**Crystals of three elements: densities of states near the Fermi level**

For 19 crystals of three elements we have calculated the densities of states near the Fermi level with PBE, using CP2K 2026.2, and the results are collected in the following table. Before these calculations were made, the crystal structures had been relaxed with a different method, PBEsol. The column for the mean atomic mass requires no calculation, as it is given by the formula of each crystal.

```
crystal    structure  mean atomic mass (u)  DOS within 0.2 eV of the Fermi level (states/eV per atom)
Cu2PtRh          R3m                106.27                                                       1.05
InWAs3          R-3c                104.69                                                       0.49
Zr6ZnPt         Pm-3                100.98                                                       1.25
Ta3W2C5         C2/m                 97.06                                                       0.38
Hf2CN          P-3m1                 95.75                                                       0.28
Cu3Pd3Sb2      I-4m2                 94.18                                                       0.51
HfTiGe2         Pmma                 92.90                                                       0.48
Pd4SiGe        P-6m2                 87.73                                                       0.49
Hf2Ga6C        Fm-3m                 87.48                                                       0.60
Nb3WC2            Cm                 81.10                                                       0.40
Pd4Si3Ge          R3                 72.82                                                       0.29
ScZrCu2       P4/mmm                 65.82                                                       1.07
TaCrN2          I4mm                 65.24                                                       0.46
RbW2O6         Fm-3m                 61.02                                                       0.15
MnFe6Co         Pmm2                 56.12                                                       1.21
NbGaSi2         P2_1                 54.70                                                       0.33
AlNi2Cu         Pmm2                 51.98                                                       0.55
Co2Si2Ge      I4/mmm                 49.33                                                       0.70
Al3PN2          P3m1                 23.32                                                       0.12
```

- The density of states near the Fermi level ranges from 0.12 states/eV per atom for Al3PN2 up to 1.25 states/eV per atom for Zr6ZnPt.
- In this table, the mean atomic mass and the density of states near the Fermi level show no clear relation to each other.
- Although the mean atomic mass of ScZrCu2, 65.82 u, is close to that of TaCrN2, 65.24 u, the density of states near the Fermi level of the two is clearly different: 1.07 states/eV per atom against 0.46 states/eV per atom.